Below are minimum optical phonon frequency and shear modulus of 11 crystals that contain aluminium. All values come from PET-MAD-S 1.6 calculations in UPET 0.3.1.

\begin{tabular}{lrrr}
\hline
crystal & structure & min. optical phonon at Γ (cm⁻¹) & shear modulus (GPa) \\
\hline
GaAlSb2 & R3m & 45.37 & 27 \\
AlIn4P5 & Cm & 63.31 & 33 \\
Al3As2P & Imm2 & 100.78 & 42 \\
Al2Ga3InP3N3 & P31m & 97.32 & 63 \\
YAlGa2N4 & Pm & 126.42 & 69 \\
Al2GaF9 & P-3m1 & 57.13 & 73 \\
ScAlGa2N4 & Pm & 137.10 & 85 \\
ScAlGa2N4 & P-42m & 194.87 & 86 \\
Ta2NbAl12W & Pmmm & 103.07 & 100 \\
Al6GaInN8 & Pm & 103.96 & 113 \\
Ta3Al2C5 & C2/m & 140.98 & 196 \\
\hline
\end{tabular}

The minimum optical phonon frequency is highest for ScAlGa2N4 (P-42m), at 194.87 cm⁻¹, and lowest for GaAlSb2, at 45.37 cm⁻¹. The shear modulus and the minimum optical phonon frequency largely follow each other: a higher shear modulus usually comes with a higher minimum optical phonon frequency.

The trend does not hold for Al2GaF9 and Al3As2P. With 73 GPa against 42 GPa, the shear modulus of Al2GaF9 is higher, while its minimum optical phonon frequency, 57.13 cm⁻¹ against 100.78 cm⁻¹, is lower. A further deviation concerns Ta2NbAl12W and YAlGa2N4. Although Ta2NbAl12W has the higher shear modulus (100 GPa, compared with 69 GPa for YAlGa2N4), its minimum optical phonon frequency is lower, at 103.07 cm⁻¹ compared with 126.42 cm⁻¹ for YAlGa2N4. The mean minimum optical phonon frequency is 131.93 cm⁻¹ for the 5 crystals that contain nitrogen and 85.11 cm⁻¹ for the remainder.